# Calculated substitution energy and change in volume per atom for titanium-doped crystals

For 9 titanium-doped crystals, the substitution energy and change in volume per atom were computed at the SevenNet-l3i5 level in SevenNet and are listed here.

| crystal | crystal structure | defect | substitution energy (eV) | change in volume (%) |
|---|---|---|---|---|
| TaNb2C3 | P2/m | Ti-doped, cell of 24 atoms | −0.9 | −0.72 |
| NaPt2 | cubic Laves | Ti-doped, cell of 24 atoms | −0.9 | −0.70 |
| TaNbN2 | Imm2 | Ti-doped, cell of 36 atoms | −0.8 | −0.42 |
| GaCuSe2 | I-42d | Ti-doped, cell of 32 atoms | −0.6 | 0.42 |
| GaInSbAs | P3m1 | Ti-doped, cell of 36 atoms | 0.2 | 0.34 |
| Hf3TaC2N2 | R-3m | Ti-doped, cell of 32 atoms | 0.3 | −0.97 |
| AuSn | NiAs type | Ti-doped, cell of 32 atoms | 0.3 | −0.94 |
| ZrZnNi4 | F-43m | Ti-doped, cell of 24 atoms | 0.4 | −1.35 |
| ZrO2 | I4_1/amd | Ti-doped, cell of 30 atoms | 1.1 | −2.19 |

The change in volume per atom was largest for Ti-doped GaCuSe2 (0.42 %) and smallest for Ti-doped ZrO2 (−2.19 %). The substitution energy and the change in volume per atom mostly moved in opposite directions: where the substitution energy was higher, the change in volume per atom was usually smaller. Ti-doped GaInSbAs and Ti-doped TaNb2C3 went against the tendency. The substitution energy was higher for Ti-doped GaInSbAs (0.2 eV) than for Ti-doped TaNb2C3 (−0.9 eV), while the change in volume per atom of Ti-doped GaInSbAs (0.34 %) was larger than that of Ti-doped TaNb2C3 (−0.72 %). Ti-doped GaCuSe2 and Ti-doped NaPt2 also went against the trend: Ti-doped GaCuSe2 had the higher substitution energy (−0.6 eV against −0.9 eV), yet its change in volume per atom was larger than that of Ti-doped NaPt2 (0.42 % against −0.70 %).

The energies listed are for neutral defects, taking the pure elements as the source and sink of atoms.